## Computed distance to the site's neighbours and change in volume per atom for point defects in crystals that contain titanium

The following table gives calculated values for 8 point defects in crystals that contain titanium. The distance to the site's neighbours and change in volume per atom were computed with optB88-vdW, and all runs were performed with SIESTA.

\begin{tabular}{lrrrr}
\hline
crystal & crystal structure & defect & mean distance to neighbours (Å) & change in volume (\%) \\
\hline
ZrTiS4 & P-3m1 & 12.5\% P & 2.5036 & -0.61 \\
Ba2TiNbO6 & P4/mmm & 8.33\% Cl & 2.4479 & 5.93 \\
TiAsCl & P3m1 & 11.1\% S, −1\% biaxial strain in the (0001) plane & 2.4174 & -0.21 \\
Zr4HfTiN6 & Cm & 16.7\% Se & 2.5875 & 12.26 \\
TiSnSe4 & P3m1 & Cl-doped, cell of 24 atoms & 2.6618 & -0.34 \\
TiAu & P4/nmm & 25\% Ag & 3.0051 & -0.08 \\
BaSrTi2O6 & Amm2 & 8.33\% P & 2.4165 & 8.29 \\
Zr2HfTi2N5 & I4/mmm & 10\% Cl & 3.0059 & 17.26 \\
\hline
\end{tabular}

No clear relation between distance to the site's neighbours and change in volume per atom is apparent in this table. The largest distance to the site's neighbours in the table belongs to Zr2HfTi2N5 with 10% Cl (3.0059 Å), the smallest to BaSrTi2O6 with 8.33% P (2.4165 Å).